# The mean nearest-neighbour distance and work function of films with (110) faces

The 8 films with (110) faces in the following table are characterised by their mean nearest-neighbour distance and work function, each value being the result of a calculation with LDA in SIESTA 5.4.2.

```
crystal       crystal structure                     film  mean nearest-neighbour distance (Å)  work function (eV)
AuPt(110)                     –   8 Å, Au at the surface                               2.7354               5.808
Al2PtRh(110)             P4/mmm                   11.0 Å                               2.5204               4.861
Ga2Cu(110)                    –  10 Å, Ga at the surface                               2.4605               4.631
MnNiSb(110)        half-Heusler                    6.2 Å                               2.4417               4.490
TiRu(110)                     –   9 Å, Ru at the surface                               2.5600               4.483
ZnNi(110)                     –  12 Å, Zn at the surface                               2.4068               4.160
NbO(110)                  Pm-3m                    9.9 Å                               2.0055               2.861
Li(110)                       –   7 Å, Li at the surface                               2.8195               2.738
```

No clear connection between the work function and the mean nearest-neighbour distance can be made out in this table. The largest work function in the table belongs to AuPt(110) and the smallest to Li(110), the two values being 5.808 eV and 2.738 eV.